# Calculated minimum direct gaps for crystals that contain oxygen

The table lists minimum direct gaps for 8 crystals that contain oxygen, calculated at the RPBE level with Elk 10.4.9. All crystal structures are those relaxed with PBEsol before the present runs. Mean atomic masses are taken from the formulas, not from the calculations.

```
crystal                    minimum direct gap (eV)  mean atomic mass (u)
KAlO2 (Fd-3m)                                 3.27                    25
CaSnO3 (cubic perovskite)                     2.79                    41
AlGaAg2O4 (P-3m1)                             2.36                    47
CsAlO2 (Fd-3m)                                4.72                    48
SrSnO3 (cubic perovskite)                     2.28                    51
BaSnO3 (cubic perovskite)                     1.39                    61
PbZrO3 (P4mm)                                 2.77                    69
RbYTeO (Pmm2)                                 0.47                    79
```

Crystals with a larger minimum direct gap mostly have a lower mean atomic mass, though not without exception. CsAlO2 and CaSnO3 go against this tendency: CsAlO2 has the larger minimum direct gap (4.72 eV against 2.79 eV), yet its mean atomic mass is higher (48 u against 41 u).